The table below lists the Poisson's ratio, bulk modulus and longitudinal speed of sound of 10 crystals of two elements, all calculated with LDA in VASP 6.6.1.

| crystal | structure | Poisson's ratio | bulk modulus (GPa) | longitudinal speed of sound (km/s) |
|---|---|---|---|---|
| SiC | zinc blende | 0.17 | 227.5 | 12.183 |
| Fe4N | Pm-3m | 0.31 | 275.6 | 7.336 |
| WC | WC type | 0.21 | 422.9 | 7.195 |
| HfO2 | fluorite | 0.31 | 290.1 | 6.386 |
| NiAg | WC type | 0.35 | 180.4 | 4.968 |
| MgAg | CsCl type | 0.32 | 82.0 | 4.441 |
| CdS | wurtzite | 0.38 | 67.9 | 4.294 |
| GeSe | R3m | 0.22 | 55.2 | 4.237 |
| LiAg7 | Fm-3m | 0.35 | 119.0 | 4.147 |
| Ag3Sn | Cu3Au type | 0.39 | 115.7 | 3.837 |

At the top of the range, the Poisson's ratio of Ag3Sn is highest, at 0.39. At the bottom sits SiC, with 0.17. Sorting the table by Poisson's ratio shows that the longitudinal speed of sound mostly goes the other way, so a higher Poisson's ratio tends to go with a lower longitudinal speed of sound. Compare NiAg with GeSe: the Poisson's ratio is higher for NiAg (0.35 against 0.22), while the longitudinal speed of sound is higher (4.968 km/s against 4.237 km/s). Averaged over the 4 crystals that contain silver, the Poisson's ratio is 0.35. For the others it is 0.27.